### Results for crystals of space group P-62m that contain ruthenium, mean nearest-neighbour distance and lattice parameter c

What follows is a table of mean nearest-neighbour distance and lattice parameter c for 13 crystals of space group P-62m that contain ruthenium, computed with PBEsol in GPAW.

| crystal | mean nearest-neighbour distance (Å) | c (Å) |
|---|---|---|
| ZrRuAs | 2.59 | 3.887 |
| ScRuGe | 2.58 | 3.444 |
| NiRu2 | 2.57 | 4.143 |
| ZrRuSi | 2.56 | 3.668 |
| CoRu2 | 2.56 | 4.130 |
| ZrRuP | 2.53 | 3.770 |
| HfRuP | 2.52 | 3.752 |
| ScRuP | 2.51 | 3.607 |
| MnRuAs | 2.49 | 3.575 |
| LuRuB | 2.45 | 3.318 |
| TiRuP | 2.44 | 3.630 |
| HfRuB | 2.39 | 3.165 |
| ScRuB | 2.39 | 3.175 |

Of all entries, NiRu2 shows the largest lattice parameter c, 4.143 Å, and HfRuB the smallest, 3.165 Å. Crystals with a larger mean nearest-neighbour distance mostly have a larger lattice parameter c as well, though not in every case.

An exception shows up with ScRuGe, whose mean nearest-neighbour distance of 2.58 Å is larger than that of HfRuP (2.52 Å). Its lattice parameter c, 3.444 Å, is nonetheless smaller than the 3.752 Å of HfRuP. If you take the 3 crystals that contain boron, their lattice parameter c averages 3.219 Å, while the rest come to 3.761 Å.